**Calculated maximum shift of a host atom and outward shift of the neighbours for point defects in crystals that contain titanium**

We ran r2SCAN+D3(BJ)-ATM calculations in the unnamed plane-wave code for 12 point defects in crystals that contain titanium, and the table gives their maximum shift of a host atom and outward shift of the neighbours.

| crystal | crystal structure | defect | max. shift of a host atom (Å) | mean outward shift of neighbours (Å) |
|---|---|---|---|---|
| Ba2TiSnO6 | Fm-3m | Sn-on-Ti antisite, cell of 40 atoms | 0.1 | 0.05 |
| ZrTi4N5 | R-3m | N vacancy (site 2 of 3), cell of 39 atoms | 0.1 | 0.06 |
| Ti3WC4 | R-3m | C vacancy (next to 3 Ti and 3 W), cell of 31 atoms | 0.1 | 0.06 |
| Ti3VSi2C2 | P3m1 | C vacancy (next to 3 Ti and 3 V), cell of 31 atoms | 0.1 | 0.04 |
| TiTaAlC | P6_3mc | Ti vacancy, cell of 31 atoms | 0.1 | 0.07 |
| Zr2HfTiSi4 | Pm | Hf vacancy, cell of 31 atoms | 0.1 | -0.08 |
| Ti3Mo3P4C2 | P-3m1 | P-on-C antisite, cell of 48 atoms | 0.2 | 0.14 |
| Ti6Ga2C | P4/mmm | Ti vacancy (12-fold site), cell of 35 atoms | 0.2 | -0.03 |
| Ba3Ti2SnO9 | Cmm2 | O vacancy (next to 1 Sn and 1 Ti), cell of 29 atoms | 0.2 | -0.04 |
| BaTiO3 | P4mm | O vacancy (1-fold site), cell of 39 atoms | 0.3 | 0.26 |
| HfTiIr2Si4 | Pm | Hf vacancy, cell of 31 atoms | 0.3 | -0.13 |
| Zr3TiTe7Se | P3m1 | Te vacancy (site 4 of 7), cell of 35 atoms | 0.3 | 0.29 |

Of all entries, the Te vacancy in Zr3TiTe7Se has the largest outward shift of the neighbours (0.29 Å) and the Hf vacancy in HfTiIr2Si4 the smallest outward shift of the neighbours (-0.13 Å). In this table, the outward shift of the neighbours and the maximum shift of a host atom are not related in any clear way. A mean outward shift of the neighbours of -0.06 Å holds for the 3 crystals that contain silicon, compared with 0.10 Å for the others.